Below are 9 crystals of space group I4/mmm with their lattice parameter a and effective electron mass, calculated with rev-vdW-DF2 using VASP. The mean atomic mass comes straight from the formula, not from the calculations.

```
crystal,a (Å),mean atomic mass (u),electron mass (mₑ)
HgBr,4.64,140.2,0.32
HgI,4.89,163.7,0.18
HgF,3.68,109.8,0.42
SnF4,4.12,38.9,0.58
LiCl,3.49,21.2,0.54
HgCl,4.46,118.0,0.56
PbSe,4.35,143.1,0.12
InCl,4.36,75.1,0.43
Sc2SeO2,3.61,40.2,3.24
```

The effective electron mass is largest for Sc2SeO2 (3.24 mₑ) and smallest for PbSe (0.12 mₑ). Crystals with a larger effective electron mass tend to have a lower mean atomic mass. Compare HgCl and InCl. The effective electron mass is 0.56 mₑ for HgCl and 0.43 mₑ for InCl, so HgCl has the larger effective electron mass. Still, its mean atomic mass of 118.0 u is higher than the 75.1 u of InCl.